Lattice parameter c, extinction coefficient at 589 nm and lattice parameter b of crystals of space group P2/m

The lattice parameter c, extinction coefficient at 589 nm and lattice parameter b given here for 6 crystals of space group P2/m came from r2SCAN calculations run in VASP.

| crystal | c (Å) | extinction coefficient at 589 nm | b (Å) |
|---|---|---|---|
| ScInAg2S4 | 7.4135 | 0.075 | 3.775 |
| ScAg2SbS4 | 6.7648 | 1.830 | 3.850 |
| Co2CuPdO4 | 6.0424 | 1.848 | 2.815 |
| ScAg2BiS4 | 6.8492 | 0.599 | 3.891 |
| Cu2PdPtO4 | 6.2216 | 3.068 | 2.928 |
| ScAg2AsS4 | 6.6458 | 1.716 | 3.745 |

In most pairs of crystals, the one with the higher extinction coefficient at 589 nm had the smaller lattice parameter c. Not every pair followed it. ScAg2SbS4 had a higher extinction coefficient at 589 nm than ScAg2AsS4 (1.830 against 1.716), but a lattice parameter c of 6.7648 Å, which was larger than the 6.6458 Å of ScAg2AsS4.